**Calculated minimum optical phonon frequency and mean nearest-neighbour distance of crystals of two elements**

The table lists the minimum optical phonon frequency and mean nearest-neighbour distance of 7 crystals of two elements, which I calculated with PBEsol in VASP 6.6.1.

| crystal | min. optical phonon at Γ (cm⁻¹) | mean nearest-neighbour distance (Å) |
|---|---|---|
| SnTe2 (CdI2 type) | 105 | 3.0301 |
| MnSi2 (P4/mmm) | 212 | 2.3300 |
| SiO2 (P6_522) | -54 | 1.6113 |
| PbS2 (rutile) | -84 | 2.6358 |
| HgTe (P6_3mc) | 17 | 2.8199 |
| CoSn2 (I4/mcm) | 104 | 2.7018 |
| Li3Zn (I4/mmm) | 171 | 2.7865 |

There is no clear pattern connecting the minimum optical phonon frequency with the mean nearest-neighbour distance in these data. Of all entries, MnSi2 shows the highest minimum optical phonon frequency, at 212 cm⁻¹, while the lowest minimum optical phonon frequency belongs to PbS2, at -84 cm⁻¹.

In the table, a negative phonon frequency stands for an imaginary one. Where one appears, the structure is not stable in this form.